**Density and volume per atom for a set of crystals of space group Fm-3m that contain oxygen**

Using UPET 0.3.1 with PET-OMAD-S, we calculated the density and volume per atom of 15 crystals of space group Fm-3m that contain oxygen. Here are the numbers. The mean atomic mass needs no calculation of this kind, since the formula fixes it.

```
crystal    density (g/cm³)  volume per atom (Å³)  mean atomic mass (u)
BaSrHf2O6              8.0                  14.0                  67.8
Ba2ZrPbO6              7.3                  15.1                  66.9
Sr6SnPbO2              5.5                  26.6                  88.4
K2TaPO6                6.1                  10.5                  38.6
BaSrTi2O6              5.7                  12.2                  41.7
Sr2NbAlO6              5.5                  11.7                  39.1
Sr6SnO8                5.0                  17.0                  51.5
Rb2NbSbO6              6.1                  13.1                  48.2
HfTiSn2O6              7.3                  12.7                  56.0
Sr2CuWO6               7.0                  12.3                  51.9
SrCaSn2O6              5.8                  13.2                  46.1
Ba2TaPO6               7.2                  13.5                  58.3
Ca2TiSiO6              4.1                  10.1                  25.2
Ba2ZrGeO6              6.8                  13.1                  53.5
BaCaTi2O6              5.1                  12.0                  36.9
```

Broadly speaking, the crystals whose volume per atom is larger are also the ones whose mean atomic mass is higher. One exception is Sr6SnO8 compared with HfTiSn2O6: Sr6SnO8 has the larger volume per atom of the two (17.0 Å³ against 12.7 Å³), yet its mean atomic mass is lower (51.5 u against 56.0 u). On average, the volume per atom is 17.4 Å³ for the 4 crystals that contain tin and 12.5 Å³ for all others.